The following table summarizes the density and mean nearest-neighbour distance of 9 crystals that contain palladium, as calculated with VASP 6.6.1 at the PBEsol level. The mean atomic mass in the table is not a result of the calculations but follows directly from the chemical formula.

```
crystal,structure,density (g/cm³),mean nearest-neighbour distance (Å),mean atomic mass (u)
Co2Pd3Si10,I4/mmm,5.547,2.379,47.87
NiPdGe2,P2_1/m,8.877,2.387,77.59
PdPtAs4,C2,8.549,2.422,100.20
Co3Pd,Imm2,10.172,2.482,70.80
Co6PdIr3,Pm,14.102,2.501,103.67
Pd5PtGe3,Amm2,11.746,2.515,105.01
ZrHfPdSi,Pm,9.373,2.622,101.05
CaPd2As2,P4/mmm,7.132,2.662,80.55
Mg2Pd,P6_222,4.598,2.726,51.68
```

The lowest density is obtained for Mg2Pd, with 4.598 g/cm³, and the highest for Co6PdIr3, with 14.102 g/cm³. In most cases, the mean atomic mass is higher where the density is higher.

Contrary to this tendency, Co3Pd has a higher density than PdPtAs4 (10.172 g/cm³ against 8.549 g/cm³), while its mean atomic mass is lower (70.80 u against 100.20 u). For PdPtAs4, a higher mean atomic mass is found than for Co3Pd, yet its density is lower. The reason is the volume per atom, which amounts to 19.462 Å³ for PdPtAs4 and 11.558 Å³ for Co3Pd. Because the density is the ratio of mean atomic mass to volume per atom, the larger volume of PdPtAs4 accounts for the difference.